# Density and minimum optical phonon frequency for crystals of four elements

The following density and minimum optical phonon frequency of 12 crystals of four elements come from calculations I ran in VASP 6.6.1 with r2SCAN. Note on the table: the mean atomic mass is taken from the formula and is not a calculated quantity.

```
crystal     structure  density (g/cm³)  min. optical phonon at Γ (cm⁻¹)  mean atomic mass (u)
Y2ScAlN4         Cmmm             5.02                          −215.24                    38
SrTi2PbO6        P4mm             6.60                           −68.30                    49
SnPbTeS          Pmmn             6.83                           −59.70                   121
HfWH2O6           R-3             8.48                         −1528.09                    46
AlIn3As2P2       Pmm2             4.74                            55.91                    73
AlCuSeS           R3m             4.15                            63.03                    50
CaAlSbO        P6_3mc             3.92                            57.45                    51
GePbTeS           R3m             6.55                            48.32                   110
HfTeH2O6          R-3             7.45                         −1429.85                    40
BiCN2F           Cmcm             6.94                           −36.30                    54
AlIn3SbAs3       P3m1             5.20                            33.56                    90
Ga2InAsP2        P3m1             4.72                            50.64                    65
```

At the top end of minimum optical phonon frequency is AlCuSeS with 63.03 cm⁻¹. At the bottom end is HfWH2O6 with −1528.09 cm⁻¹. Crystals with a higher density mostly have a lower minimum optical phonon frequency. BiCN2F goes against this. Its density is higher than that of Y2ScAlN4 (6.94 g/cm³ against 5.02 g/cm³), yet its minimum optical phonon frequency is higher (−36.30 cm⁻¹ against −215.24 cm⁻¹). I report imaginary phonon frequencies with a minus sign in the table. A structure with such a mode is not stable in this form.